Table of maximum shift of a host atom and outward shift of the neighbours for point defects in crystals that contain aluminium

We computed the maximum shift of a host atom and outward shift of the neighbours of 15 point defects in crystals that contain aluminium with PBE in VASP. The values are listed below.

| crystal | crystal structure | defect | max. shift of a host atom (Å) | mean outward shift of neighbours (Å) |
|---|---|---|---|---|
| LaAlGe | I4_1md | Al-on-Ge antisite, cell of 30 atoms | 0.03 | 0.01 |
| ScAlInN3 | P3m1 | N vacancy (next to 3 In and 3 Sc), cell of 23 atoms | 0.07 | 0.00 |
| Al4SbAs2P | Pm | As-on-P antisite, cell of 32 atoms | 0.07 | 0.07 |
| Al2CuAg2 | Immm | Cu-on-Al antisite, cell of 35 atoms | 0.10 | -0.03 |
| Al3Ag | C2/m | Al vacancy (next to 3 Ag and 9 Al), cell of 35 atoms | 0.12 | -0.05 |
| TiNbAl6 | C2/m | Al vacancy (next to 8 Al, 1 Nb and 3 Ti), cell of 23 atoms | 0.12 | -0.04 |
| Al5As4P | R3m | As-on-Al antisite (site 3 of 5), cell of 40 atoms | 0.18 | 0.14 |
| AlWCN | P3m1 | N vacancy, cell of 35 atoms | 0.18 | -0.12 |
| AlN | zinc blende | Al vacancy, cell of 31 atoms | 0.21 | 0.21 |
| Al2Ga2GeO8 | Cm | Al vacancy (4-fold site), cell of 25 atoms | 0.27 | 0.19 |
| CdAl2O4 | spinel | Al vacancy, cell of 27 atoms | 0.34 | 0.27 |
| ScAl2In3N6 | P3m1 | N vacancy (next to 3 Al and 1 In), cell of 35 atoms | 0.37 | 0.13 |
| Al2GaInO6 | R3 | O vacancy (4-fold site), cell of 39 atoms | 0.53 | -0.05 |
| AlGaInN3 | Cm | N vacancy (next to 1 Al, 2 Ga and 1 In), cell of 35 atoms | 0.73 | 0.10 |
| Al2CdTe4 | I-4 | Al vacancy (site 2 of 2), cell of 34 atoms | 0.76 | -0.28 |

- At the two ends of the range in outward shift of the neighbours are the Al vacancy in CdAl2O4, with 0.27 Å, and the Al vacancy in Al2CdTe4, with -0.28 Å.
- No clear trend links the maximum shift of a host atom to the outward shift of the neighbours in this table.
- For the 3 crystals that contain oxygen, the mean outward shift of the neighbours comes to 0.14 Å. The other crystals give a mean of 0.01 Å.